Volume per atom, Young's modulus and elastic constant C12, calculated for crystals that contain manganese

Using PET-OMat-S in UPET 0.3.1, the volume per atom, Young's modulus and elastic constant C12 were calculated for 7 crystals that contain manganese, and the results are tabulated below.

| crystal | structure | volume per atom (Å³) | Young's modulus (GPa) | C12 (GPa) |
|---|---|---|---|---|
| Mn2Fe5Co3 | P4/mmm | 11.349 | 212.2 | 154 |
| MnFe2CoNi8 | P4/mmm | 11.096 | 231.4 | 131 |
| Mn3Fe2Pt3 | P-4m2 | 13.657 | 169.7 | 115 |
| Mn6AlAgC2 | P4/mmm | 11.643 | 188.6 | 75 |
| Mn3ZnAl5Cu3 | P4mm | 13.183 | 167.5 | 64 |
| Mn3Zn2In | P4/mmm | 14.853 | 108.0 | 42 |
| Mn4P | Pm-3m | 16.996 | 47.0 | 0 |

Mn4P has the largest volume per atom (16.996 Å³), while MnFe2CoNi8 has the smallest volume per atom (11.096 Å³). Where the volume per atom is larger, the Young's modulus is mostly lower. For Mn3Fe2Pt3 and Mn3ZnAl5Cu3 the order is different: Mn3Fe2Pt3 has the larger volume per atom (13.657 Å³ versus 13.183 Å³), while its Young's modulus (169.7 GPa) is higher than that of Mn3ZnAl5Cu3 (167.5 GPa). Crystals that contain iron (3 in the table) average 12.034 Å³ in volume per atom, and the rest 14.169 Å³.